## Results for crystals that contain oxygen: minimum direct gaps

We computed minimum direct gaps with LDA in GPAW 26.7.0 for 9 crystals that contain oxygen, and the table gives the results. The structures used here had already been relaxed with PBE. The mean atomic mass in the table is not a calculated result: it follows directly from the chemical formula. Calculations of this kind don't tell us whether all of these crystals can be made. Some of them exist only on paper.

| crystal | structure | mean atomic mass (u) | minimum direct gap (eV) |
|---|---|---|---|
| Rb2O | R-3m | 62 | 0.5 |
| Na2PtO2 | Immm | 55 | 1.8 |
| MgTa2O6 | P4_2/mnm | 54 | 2.8 |
| SrZr2SnO6 | P4/mmm | 48 | 2.8 |
| RbLaMgMoO6 | F-43m | 44 | 1.9 |
| SrCaZr2O6 | Amm2 | 41 | 3.8 |
| TiGeO4 | Cmmm | 31 | 1.1 |
| MgSi2GeO7 | C2 | 24 | 3.7 |
| Si2CO6 | C222 | 18 | 6.0 |

If you compare crystals two at a time, the one with the higher mean atomic mass mostly has the smaller minimum direct gap. The tendency does not hold for MgTa2O6 and TiGeO4. The mean atomic mass is 54 u for MgTa2O6 and 31 u for TiGeO4, while the minimum direct gap is 2.8 eV and 1.1 eV respectively, so the minimum direct gap of MgTa2O6 is larger.